Crystals that contain cobalt: maximum atomic spin moments

Calculated maximum atomic spin moments for 9 crystals that contain cobalt follow. Method: LDA, program: GPAW. Geometry came from a prior PBEsol relaxation. The mean atomic mass column comes from the chemical formula, not from the calculations.

```
crystal            max. spin moment of an atom (μB)  mean atomic mass (u)
Co2SiGe (Pmn2_1)                               0.00                    55
CoNi (Fd-3m)                                   1.59                    59
Fe5Co4Pd (P4/m)                                2.60                    62
CoNi2Cu2Rh (Pmm2)                              1.64                    68
FeCoNiPd (Pmmm)                                2.74                    70
LuCo4B (P6/mmm)                                1.37                    70
TiCrCoNiSb2 (R3m)                              2.64                    77
Co2Pt (CdI2 type)                              1.74                   104
Co3Pb2 (R-3m)                                  1.14                   118
```

The table gives no clear connection between maximum atomic spin moment and mean atomic mass. Averaged over the 4 crystals that contain nickel, maximum atomic spin moment is 2.15 μB. Over the remaining crystals it is 1.37 μB.